For 8 films that contain oxygen, the ionisation energy, minimum direct gap and electron affinity come from calculations with PBE in CP2K. The table collects them. These calculations start from structures relaxed with a different method, LDA.

| crystal | crystal structure | film | ionisation energy (eV) | minimum direct gap (eV) | electron affinity (eV) |
|---|---|---|---|---|---|
| CaHfO2F2(11-20) | R3m | 5.5 Å | 6.9 | 4.564 | 2.40 |
| HfTiO4(100) | I-4m2 | 5.8 Å | 6.6 | 2.855 | 3.96 |
| ZrO2(110) | I4_1/amd | 5.6 Å | 6.6 | 4.093 | 2.47 |
| Ta2O5(010) | Cmmm | 6.5 Å | 5.5 | 3.170 | 3.48 |
| MgSiO3(10-11) | R-3 | 15.6 Å | 5.5 | 3.519 | 1.97 |
| Zr2TeSO2(100) | P2_1 | 17.4 Å | 5.2 | 1.316 | 4.17 |
| LaLuO3(100) | Pnma | 8.8 Å | 5.1 | 3.035 | 2.12 |
| Na4Br2O(001) | I4/mmm | 14.5 Å | 4.2 | 2.196 | 2.02 |

CaHfO2F2(11-20) has the highest ionisation energy in the table, 6.9 eV. Na4Br2O(001) has the lowest, 4.2 eV. In general, a larger minimum direct gap goes with a higher ionisation energy. Compare Ta2O5(010) with HfTiO4(100). The minimum direct gap is 3.170 eV for Ta2O5(010) and 2.855 eV for HfTiO4(100). The ionisation energy is 5.5 eV for Ta2O5(010) and 6.6 eV for HfTiO4(100), so it is lower for the crystal with the larger minimum direct gap.